Sheets that contain sulfur compared by electron affinity, mean nearest-neighbour distance, minimum direct gap and ionisation energy

Here we compare 6 sheets that contain sulfur by their electron affinity, mean nearest-neighbour distance, minimum direct gap and ionisation energy. The values are not measured but calculated, with rSCAN in GPAW.

| crystal | electron affinity (eV) | mean nearest-neighbour distance (Å) | minimum direct gap (eV) | ionisation energy (eV) |
|---|---|---|---|---|
| TiS2 | 5.83 | 2.4213 | 0.63 | 6.2 |
| Hf2Se3S | 5.03 | 2.6068 | 1.11 | 6.1 |
| MoS2 | 4.51 | 2.4030 | 1.75 | 6.2 |
| GaInSeS | 4.44 | 2.5013 | 1.80 | 6.2 |
| WMoS4 | 4.33 | 2.4017 | 1.81 | 6.1 |
| GaS | 3.76 | 2.3409 | 3.11 | 6.5 |

If the table is sorted by minimum direct gap, the column for electron affinity comes out sorted as well, but in the opposite direction. Of all the crystals listed, TiS2 has the largest electron affinity (5.83 eV) and GaS the smallest (3.76 eV).